Here 8 crystals of space group Pmc2_1 are listed with shear modulus and transverse speed of sound. These values were calculated in MACE with MACE-MPA-0.

| crystal | shear modulus (GPa) | transverse speed of sound (km/s) |
|---|---|---|
| ScTaGa2Pt2 | 57 | 2.128 |
| ScTaGa2Pd2 | 44 | 2.139 |
| CrCoAs2 | 68 | 2.995 |
| MgZnSnO4 | 47 | 2.952 |
| NbWSi2 | 71 | 2.762 |
| ScTaGa2Ni2 | 47 | 2.295 |
| PdPt3Si4 | 66 | 2.436 |
| Ru2SiGe | 108 | 3.513 |

The transverse speed of sound is highest for Ru2SiGe (3.513 km/s). It is lowest for ScTaGa2Pt2 (2.128 km/s). Crystals with a higher shear modulus mostly have a higher transverse speed of sound as well. The rule has exceptions.

Compare PdPt3Si4 with MgZnSnO4. The shear modulus of PdPt3Si4 is higher: 66 GPa against 47 GPa. The transverse speed of sound of PdPt3Si4 is lower: 2.436 km/s against 2.952 km/s. Crystals that contain tantalum number 3. Their transverse speed of sound averages 2.187 km/s. The rest average 2.932 km/s. In the series ScTaGa2Ni2 2.295 km/s, ScTaGa2Pd2 2.139 km/s, ScTaGa2Pt2 2.128 km/s, one element moves down a group. The transverse speed of sound drops with every step.